The following table holds calculated lattice parameter c, mean nearest-neighbour distance, density and formation energy for 11 crystals of space group C222. The calculations used HSE06 and were run in the unnamed code.

| crystal | c (Å) | mean nearest-neighbour distance (Å) | density (g/cm³) | formation energy (eV/atom) |
|---|---|---|---|---|
| Mg4Cd5HgTe10 | 6.533 | 2.8154 | 5.112 | −0.7420 |
| Al5InSb6 | 6.229 | 2.6838 | 4.491 | −0.2749 |
| Ti2NbGe6 | 6.760 | 2.6522 | 7.332 | −0.4290 |
| Ti2TaGe6 | 6.757 | 2.6490 | 8.378 | −0.3918 |
| Ti2VGe6 | 6.672 | 2.6107 | 7.113 | −0.3438 |
| Ti2NbSi4Ge2 | 6.611 | 2.5605 | 5.633 | −0.5234 |
| Ti2TaSi4Ge2 | 6.607 | 2.5588 | 6.752 | −0.4931 |
| NbW2Si6 | 6.522 | 2.5408 | 8.521 | −0.4078 |
| Ti2MoSi4Ge2 | 6.522 | 2.5396 | 5.856 | −0.4770 |
| Al5InAs6 | 5.750 | 2.4746 | 4.074 | −0.5778 |
| Al5InP6 | 5.543 | 2.3851 | 2.833 | −0.6633 |

Crystals with a larger lattice parameter c tend to have a higher density as well, though not without exception. The tendency does not hold for Ti2NbSi4Ge2 and NbW2Si6. Although Ti2NbSi4Ge2 has a larger lattice parameter c (6.611 Å, compared with 6.522 Å), its density is lower: 5.633 g/cm³ against 8.521 g/cm³. Mg4Cd5HgTe10 and NbW2Si6 have nearly the same lattice parameter c, 6.533 Å and 6.522 Å, but clearly different density: 5.112 g/cm³ against 8.521 g/cm³. For Al5InP6 5.543 Å, Al5InAs6 5.750 Å, Al5InSb6 6.229 Å, the lattice parameter c increases each time the changing element is replaced by the one below it in the group. Calculations of this kind do not show whether all of these crystals can be made, and some of them exist only on paper.